# The volume per atom and Fermi velocity of crystals of space group P2/m

In the following table you will find 11 crystals of space group P2/m together with their volume per atom and Fermi velocity. All of these numbers were calculated with PBEsol in VASP.

| crystal | volume per atom (Å³) | mean Fermi velocity (×10⁵ m/s) |
|---|---|---|
| MnFeCo2 | 10.9 | 2.32 |
| MnFeCoNi | 10.4 | 2.36 |
| Ni2PdPt | 12.8 | 2.58 |
| CoNiPt2 | 13.0 | 2.98 |
| Ti2CoMo | 14.0 | 3.00 |
| Fe2NiPt | 12.2 | 3.18 |
| ScCrMo2 | 15.2 | 3.50 |
| TiNbMo2 | 15.9 | 3.90 |
| Nb3W | 16.9 | 4.84 |
| TaNbMo2 | 16.3 | 6.20 |
| Al2CuAg | 14.8 | 8.77 |

On the whole, the Fermi velocity is higher where the volume per atom is larger, though not in every case. CoNiPt2 and Fe2NiPt go against this: with 13.0 Å³ against 12.2 Å³, CoNiPt2 has the larger volume per atom, while its Fermi velocity (2.98 ×10⁵ m/s) is lower than that of Fe2NiPt (3.18 ×10⁵ m/s). Averaged over the 3 crystals that contain iron, the volume per atom is 11.2 Å³, compared with 14.9 Å³ for the remaining crystals.